The table below lists the lattice parameter a, lattice parameter b and formation energy of 12 crystals of space group Pbam that contain oxygen, all calculated with SevenNet-l3i5 in SevenNet 0.13.0.

```
crystal  a (Å)  b (Å)  formation energy (eV/atom)
Sr2HfO4  6.093  10.31                     -3.1643
Sr2ZrO4  6.112  10.33                     -3.0725
BaTa2O6  6.145  10.63                     -3.0088
Ta2O5    5.836  11.98                     -2.7740
Mg2SiO4  5.052   8.86                     -2.6447
Mg2SnO4  5.211   9.96                     -2.2249
HfCd2O4  5.573  10.40                     -2.0767
TiCd2O4  5.518  10.15                     -1.8627
Zn2SiO4  5.006   9.45                     -1.8496
Cd2SiO4  5.496   9.72                     -1.6256
Zn2SnO4  5.262   9.75                     -1.4891
Cd2SnO4  5.670  10.12                     -1.3222
```

Where the lattice parameter a is larger, the lattice parameter b is usually larger as well. One pair that breaks the pattern is Sr2HfO4 and HfCd2O4. Although Sr2HfO4 has a larger lattice parameter a (6.093 Å, compared with 5.573 Å for HfCd2O4), its lattice parameter b is smaller (10.31 Å, compared with 10.40 Å). Sr2ZrO4 and Ta2O5 break the pattern too: Sr2ZrO4 has the larger lattice parameter a (6.112 Å against 5.836 Å), yet its lattice parameter b, at 10.33 Å, is smaller than that of Ta2O5 (11.98 Å). For lattice parameter a, BaTa2O6 sits at the upper end of the table with 6.145 Å and Zn2SiO4 at the lower end with 5.006 Å.